**Computed mean nearest-neighbour distance, density and formation energy for crystals that contain tantalum**

The table covers 15 crystals that contain tantalum. Each row gives the mean nearest-neighbour distance, density and formation energy as calculated with PBEsol in VASP.

\begin{tabular}{lrrrr}
\hline
crystal & structure & mean nearest-neighbour distance (Å) & density (g/cm³) & formation energy (eV/atom) \\
\hline
Ta4RuOs3 & C2 & 2.6823 & 18.34 & -0.16 \\
YTaW4 & F-43m & 2.8351 & 15.31 & 0.10 \\
Ta2WC3 & P-3m1 & 2.2001 & 15.02 & -0.38 \\
Ta4MoC5 & R-3m & 2.2072 & 13.52 & -0.52 \\
Ta2VC3 & Immm & 2.1559 & 12.02 & -0.59 \\
Ta2V2WC5 & R-3m & 2.1409 & 11.77 & -0.41 \\
TaNbC2 & C2/c & 2.2176 & 11.26 & -0.66 \\
TaW3Si6Ge2 & Cm & 2.6116 & 10.34 & -0.35 \\
TaAs & P6\_3/mmc & 2.5302 & 9.99 & 0.13 \\
HfTaSi2 & P4/mmm & 2.5928 & 9.86 & -0.33 \\
TaNb3Sb2As2 & Cm & 2.6411 & 9.38 & -0.43 \\
Ta3Nb2Si4C & Imm2 & 2.4475 & 9.24 & -0.19 \\
TaInO4 & Cmmm & 2.0059 & 8.04 & -2.40 \\
TaNbSi4 & P2 & 2.5670 & 7.45 & -0.62 \\
Li2TaPO6 & R3 & 1.7906 & 6.02 & -2.44 \\
\hline
\end{tabular}

There is a tendency for the formation energy to be higher where the mean nearest-neighbour distance is larger. TaNb3Sb2As2 and Ta3Nb2Si4C go against this: the mean nearest-neighbour distance of TaNb3Sb2As2 is larger (2.6411 Å against 2.4475 Å), yet its formation energy is lower (-0.43 eV/atom against -0.19 eV/atom). The mean nearest-neighbour distance ranges from 1.7906 Å for Li2TaPO6 up to 2.8351 Å for YTaW4.